### Minimum direct gap and electron affinity of films with (101) faces

For this report, 12 films with (101) faces were studied. Their minimum direct gap and electron affinity, as calculated with PBE in Quantum ESPRESSO 7.5, are shown in the table.

| crystal | crystal structure | film | minimum direct gap (eV) | electron affinity (eV) |
|---|---|---|---|---|
| CaCdF4(101) | P4/mmm | 6.4 Å | 4.255 | 3.79 |
| TiO2(101) | rutile | 5.0 Å | 2.520 | 4.44 |
| HfSnO4(101) | I4_1/amd | 9.7 Å | 1.952 | 4.42 |
| Bi2SeO2(101) | I4/mmm | 7.5 Å | 1.871 | 3.04 |
| BaSrH4(101) | P4/mmm | 10.6 Å | 1.716 | 2.58 |
| La2TeO2(101) | I4/mmm | 7.9 Å | 1.620 | 1.19 |
| Li4WO4(101) | I4/m | 5.9 Å | 1.419 | 2.27 |
| KInTe2(101) | I4/mcm | 11.3 Å | 1.392 | 3.52 |
| Bi2TeO2(101) | I4/mmm | 3.8 Å | 1.339 | 3.69 |
| ZnIn2Se4(101) | I-42m | 10.5 Å | 1.034 | 4.73 |
| Cu2HgI4(101) | I-42m | 11.1 Å | 0.919 | 4.36 |
| Cs2SnI4Br2(101) | I4/mmm | 13.6 Å | 0.657 | 5.04 |

Comparing the electron affinity with the minimum direct gap does not show a clear pattern in this table. The mean electron affinity is 2.80 eV for the 3 crystals that contain tellurium and 3.85 eV for the others. TiO2(101) and Cu2HgI4(101) are almost equal in electron affinity, at 4.44 eV and 4.36 eV, yet they differ clearly in minimum direct gap, which is 2.520 eV for TiO2(101) and 0.919 eV for Cu2HgI4(101). Looking at the electron affinity, the two ends of the range are Cs2SnI4Br2(101) with 5.04 eV and La2TeO2(101) with 1.19 eV.